### Point defects in crystals that contain arsenic: change in volume per atom and distance to the site's neighbours

For each of 16 point defects in crystals that contain arsenic, the change in volume per atom and distance to the site's neighbours were calculated with PBEsol in VASP 6.6.1 and entered in the table below.

| crystal | crystal structure | defect | change in volume (%) | mean distance to neighbours (Å) |
|---|---|---|---|---|
| Ga2AsP | P-4m2 | 25% Si, +1% biaxial strain in the (001) plane | -3.139 | 2.3194 |
| In6AsN5 | R3 | 8.33% Ti | -1.495 | 1.9630 |
| Al5Ga3Sb4As4 | P3m1 | 6.67% Be | -1.457 | 2.3387 |
| AlGa3Sb2As2 | P-4m2 | 16.7% Zn | -0.651 | 2.4649 |
| Al2BAs3 | P3m1 | Si-doped, cell of 24 atoms | -0.572 | 1.9954 |
| Al2InAsP2 | Imm2 | Cd-doped, cell of 30 atoms | -0.349 | 2.5733 |
| GaInSbAs | P3m1 | Si-doped, cell of 36 atoms | 0.177 | 2.5308 |
| AlIn2Sb2As | P3m1 | Mg-doped, +2% biaxial strain in the (0001) plane, cell of 24 atoms | 0.439 | 2.7396 |
| Hf2SiAs3 | P-4m2 | 25% Zr | 0.612 | 2.7898 |
| Ca2Mg4Bi3As | P3m1 | 8.33% In | 0.850 | 3.2395 |
| AlGa2As2P | Cm | 16.7% Cd, −1% biaxial strain in the (001) plane | 0.867 | 2.5434 |
| AlInAs2 | P-4m2 | 12.5% Sn | 0.920 | 2.6723 |
| BaPd2As2 | P4/mmm | 8.33% Sb | 1.063 | 2.7288 |
| Al4AsP3 | R3m | 5.56% Te | 1.187 | 2.6816 |
| AlGaIn2As4 | R3m | Sn-doped, cell of 32 atoms | 2.100 | 2.6697 |
| Y2AsBr3 | P4/mmm | Sn-doped, cell of 24 atoms | 2.377 | 3.0625 |

No crystal in the table exceeds Sn-doped Y2AsBr3 in change in volume per atom (2.377 %), and none falls below Ga2AsP with 25% Si (-3.139 %). Sorting the table by change in volume per atom shows the distance to the site's neighbours increasing for the most part. The tendency fails for Sn-doped AlGaIn2As4 relative to Hf2SiAs3 with 25% Zr: the change in volume per atom is larger for Sn-doped AlGaIn2As4 (2.100 %, as against 0.612 %), whereas the distance to the site's neighbours is smaller (2.6697 Å, as against 2.7898 Å).